**Densities of states near the Fermi level across crystals of three elements**

This brief covers 13 crystals of three elements. The densities of states near the Fermi level in the table come from my PBEsol calculations in GPAW. The geometries come from an earlier relaxation with PBE. Unlike the other columns, the mean atomic mass follows from the formula alone.

| crystal | structure | mean atomic mass (u) | DOS within 0.2 eV of the Fermi level (states/eV per atom) |
|---|---|---|---|
| SrRuO3 | Cmcm | 47.3 | 0.63 |
| KBiO3 | cubic perovskite | 59.2 | 0.43 |
| NbNiSi | half-Heusler | 59.9 | 0.95 |
| TaNb2C3 | Immm | 67.1 | 0.34 |
| MgCuSn | half-Heusler | 68.9 | 0.33 |
| LiInSe2 | P4/mmm | 69.9 | 0.52 |
| Fe3Pd2Pt | P4/mmm | 95.9 | 0.67 |
| Pd5SiSn | R3m | 97.0 | 0.50 |
| Cd3Te2S | P-3m1 | 104.1 | 0.31 |
| Fe2Ni3Pt3 | P-4m2 | 109.1 | 0.85 |
| GePb3C2 | P3m1 | 119.7 | 0.24 |
| Ga2AuPb2 | Aea2 | 150.2 | 0.47 |
| MnFePt6 | P4/mmm | 160.2 | 0.84 |

I find no clear link between the density of states near the Fermi level and the mean atomic mass for these crystals. I find the highest density of states near the Fermi level for NbNiSi (0.95 states/eV per atom) and the lowest for GePb3C2 (0.24 states/eV per atom). The crystals that contain iron, 3 in number, average 0.79 states/eV per atom in density of states near the Fermi level, while the rest average 0.47 states/eV per atom. Fe2Ni3Pt3 and MnFePt6 share almost the same density of states near the Fermi level, at 0.85 states/eV per atom and 0.84 states/eV per atom, but their mean atomic mass differs, 109.1 u for Fe2Ni3Pt3 and 160.2 u for MnFePt6.